Calculations with WC in GPAW gave band gaps for 6 crystals that contain tungsten. The table collects the results. The crystal structures had been relaxed beforehand with rev-vdW-DF2. Mean atomic masses come from the chemical formula alone.

```
crystal             band gap (eV)  mean atomic mass (u)
WTe2 (P6_3/mmc)              0.76                   146
TaWTeSe3 (P3m1)              0.00                   122
WMo3Te6Se2 (P-6m2)           0.42                   116
WSe2 (P6_3/mmc)              0.94                   114
WS2 (P6_3/mmc)               0.95                    83
WSiAs2O8 (Pm)                1.91                    41
```

The mean atomic mass and the band gap tend to move in opposite directions in this table. One exception is WTe2. Its mean atomic mass of 146 u exceeds the 122 u of TaWTeSe3. Its band gap, 0.76 eV, is nevertheless larger than the 0.00 eV of TaWTeSe3. The series WS2 0.95 eV, WSe2 0.94 eV, WTe2 0.76 eV differs in one element only, taken from one group. Each step down lowers the band gap. At 1.91 eV, WSiAs2O8 has the largest band gap in the table. At the other end stands TaWTeSe3, with 0.00 eV.

With WC, calculated band gaps usually fall short of experiment.